# Calculated Grüneisen parameter, linear thermal expansion coefficient at 300 K and shear modulus for crystals of space group P4/mmm

The following table gives the Grüneisen parameter, linear thermal expansion coefficient at 300 K and shear modulus for 10 crystals of space group P4/mmm. These values come from PET-OMAD-S calculations carried out in UPET 0.3.1.

| crystal | Grüneisen parameter at 300 K | linear thermal expansion at 300 K (×10⁻⁶/K) | shear modulus (GPa) |
|---|---|---|---|
| RbKCl2 | 1.6 | 40 | 8.91 |
| K2HCl | 0.7 | 19 | 9.99 |
| BaSrCl4 | 2.1 | 26 | 11.73 |
| Mg4GeSn | 1.5 | 18 | 28.24 |
| BaCaS2 | 2.3 | 21 | 30.14 |
| Ti2BeRu | 1.6 | 9 | 63.28 |
| ScZrRu2 | 1.7 | 8 | 71.31 |
| CuRh | 3.2 | 15 | 71.74 |
| AlCoCu2 | 1.8 | 12 | 78.73 |
| NbAlRu2 | 1.7 | 7 | 115.64 |

Crystals with a larger linear thermal expansion coefficient at 300 K tend to have a lower shear modulus. Compared with Ti2BeRu, CuRh has a larger linear thermal expansion coefficient at 300 K (15 ×10⁻⁶/K against 9 ×10⁻⁶/K) but a higher shear modulus (71.74 GPa against 63.28 GPa), contrary to the trend. Separating the 3 crystals that contain chlorine from the rest gives a mean linear thermal expansion coefficient at 300 K of 28 ×10⁻⁶/K for this group and 13 ×10⁻⁶/K for the remainder.